Calculated values, SCAN in GPAW 26.7.0: band gaps for 15 crystals of space group P3m1, one row per crystal. I used structures relaxed beforehand with r2SCAN. Unlike the other columns, the mean atomic mass is not computed but read off the formula.

| crystal | band gap (eV) | mean atomic mass (u) |
|---|---|---|
| InAuPd2Sn | 0.0 | 128.67 |
| Hg2PCl | 0.0 | 116.90 |
| In2Cu2Au | 0.0 | 110.74 |
| In2Ni2Au | 0.0 | 108.80 |
| Ga4In2SbAs5 | 0.0 | 83.74 |
| SiGe4Sn | 0.0 | 72.89 |
| Al3SbAs2 | 0.8 | 58.76 |
| HfSiC2 | 1.2 | 57.65 |
| Ge3C | 0.0 | 57.48 |
| InSiCN | 1.9 | 42.23 |
| GaSiCN | 3.4 | 30.96 |
| Si3GeO8 | 5.5 | 23.74 |
| GeC5 | 1.3 | 22.11 |
| AlSiCN | 3.9 | 20.27 |
| Si3CO8 | 5.8 | 18.69 |

Going down the group in the series AlSiCN 3.9 eV, GaSiCN 3.4 eV, InSiCN 1.9 eV, the band gap falls at each step. Where the mean atomic mass is higher, the band gap is usually smaller. The rule is not strict. Compare Al3SbAs2 and Ge3C. The mean atomic mass of Al3SbAs2 is higher (58.76 u against 57.48 u), and still its band gap is larger (0.8 eV against 0.0 eV).